Crystals that contain cadmium: elastic constant C11, formation energy, volume per atom and elastic constant C33

For each of 7 crystals that contain cadmium, the elastic constant C11, formation energy, volume per atom and elastic constant C33 were calculated with PET-OMat-S+D3(BJ) in UPET 0.3.1 and entered in the table below.

| crystal | C11 (GPa) | formation energy (eV/atom) | volume per atom (Å³) | C33 (GPa) |
|---|---|---|---|---|
| ZnCdBrN (R3m) | 141.0 | -0.14 | 16.624 | 104.2 |
| MgCdGe2P4 (I-4) | 106.5 | -0.19 | 21.962 | 89.5 |
| Cd2PI (R3m) | 65.1 | -0.26 | 31.198 | 36.9 |
| CdHg4Te5 (I-4m2) | 64.1 | -0.14 | 35.087 | 50.5 |
| Cd2AsI (P3m1) | 59.7 | -0.27 | 33.240 | 37.3 |
| Cd5Te4Se (I-4) | 54.8 | -0.39 | 33.416 | 50.6 |
| Cs2Cd3SeN2 (P6/mmm) | 48.5 | 0.17 | 36.052 | 27.9 |

Sorting the table by volume per atom shows the elastic constant C11 decreasing for the most part. CdHg4Te5 and Cd2AsI do not fit the pattern. With 35.087 Å³, CdHg4Te5 has a larger volume per atom than Cd2AsI with 33.240 Å³, yet the elastic constant C11 of CdHg4Te5 (64.1 GPa) is higher than that of Cd2AsI (59.7 GPa). No crystal in the table exceeds ZnCdBrN in elastic constant C11 (141.0 GPa), and none falls below Cs2Cd3SeN2 (48.5 GPa).